For 8 crystals with the cubic Laves structure I computed the density and mean nearest-neighbour distance with SevenNet-0. The calculations were carried out in SevenNet 0.13.0, and the table summarizes the results. The mean atomic mass follows from the formula and does not depend on the calculations.

```json
[
  {"crystal": "ScNi2", "density (g/cm³)": 6.57, "mean nearest-neighbour distance (Å)": 2.5790, "mean atomic mass (u)": 54.11},
  {"crystal": "TiCo2", "density (g/cm³)": 7.48, "mean nearest-neighbour distance (Å)": 2.4868, "mean atomic mass (u)": 55.24},
  {"crystal": "ZrCo2", "density (g/cm³)": 8.36, "mean nearest-neighbour distance (Å)": 2.5898, "mean atomic mass (u)": 69.70},
  {"crystal": "NbCo2", "density (g/cm³)": 9.10, "mean nearest-neighbour distance (Å)": 2.5244, "mean atomic mass (u)": 70.26},
  {"crystal": "LuCo2", "density (g/cm³)": 11.09, "mean nearest-neighbour distance (Å)": 2.6370, "mean atomic mass (u)": 97.61},
  {"crystal": "HfCo2", "density (g/cm³)": 12.07, "mean nearest-neighbour distance (Å)": 2.5736, "mean atomic mass (u)": 98.79},
  {"crystal": "CaPt2", "density (g/cm³)": 12.37, "mean nearest-neighbour distance (Å)": 2.8903, "mean atomic mass (u)": 143.41},
  {"crystal": "Au2Bi", "density (g/cm³)": 15.02, "mean nearest-neighbour distance (Å)": 3.0316, "mean atomic mass (u)": 200.97}
]
```

I observe a general tendency for the mean atomic mass to be higher in crystals whose mean nearest-neighbour distance is larger, with some exceptions. The trend breaks down for ScNi2 relative to NbCo2. Its mean nearest-neighbour distance is larger, at 2.5790 Å against 2.5244 Å, but its mean atomic mass is lower, at 54.11 u against 70.26 u. In the series TiCo2 2.4868 Å, ZrCo2 2.5898 Å, HfCo2 2.5736 Å, where only one element changes down a group, the mean nearest-neighbour distance does not change in one direction throughout. Of the crystals in the table, Au2Bi has the largest mean nearest-neighbour distance, 3.0316 Å, and TiCo2 has the smallest, 2.4868 Å.